# Calculated maximum atomic spin moment and maximum atomic orbital moment of crystals that contain sulfur

We calculated the maximum atomic spin moment and maximum atomic orbital moment of 12 crystals that contain sulfur with PBEsol+SOC in VASP. The results are collected in the table below. The crystal structures were relaxed beforehand with a different method, PBEsol.

\begin{tabular}{lrrr}
\hline
crystal & structure & max. spin moment of an atom (μB) & max. orbital moment of an atom (μB) \\
\hline
Al2NiS4 & C2/m & 1.0 & 0.087 \\
MnCu2SnS4 & I-4 & 4.0 & 0.004 \\
Mn4Se3S & P-43m & 4.2 & 0.015 \\
SrMnSO6 & P312 & 2.6 & 0.019 \\
MnHgSeS & P3m1 & 4.2 & 0.015 \\
Fe4Se3S3 & R32 & 0.6 & 0.033 \\
Zr2HfVS8 & C222 & 1.0 & 0.035 \\
MgVS2 & C2/m & 2.3 & 0.033 \\
Ti3MnS6 & R-3 & 2.8 & 0.016 \\
MnS & wurtzite & 4.3 & 0.004 \\
Ba2SrRuS6 & R-3 & 1.2 & 0.009 \\
Ti3VS6 & R-3 & 1.5 & 0.032 \\
\hline
\end{tabular}

Crystals with a larger maximum atomic orbital moment mostly have a smaller maximum atomic spin moment. This is a tendency, not a strict rule. The tendency does not hold for SrMnSO6 and Ba2SrRuS6. For SrMnSO6, the maximum atomic orbital moment is 0.019 μB and the maximum atomic spin moment is 2.6 μB. For Ba2SrRuS6, they are 0.009 μB and 1.2 μB. So SrMnSO6 has the larger maximum atomic orbital moment but the larger maximum atomic spin moment. For the 6 crystals that contain manganese, the mean maximum atomic orbital moment is 0.012 μB, compared with 0.038 μB for the others.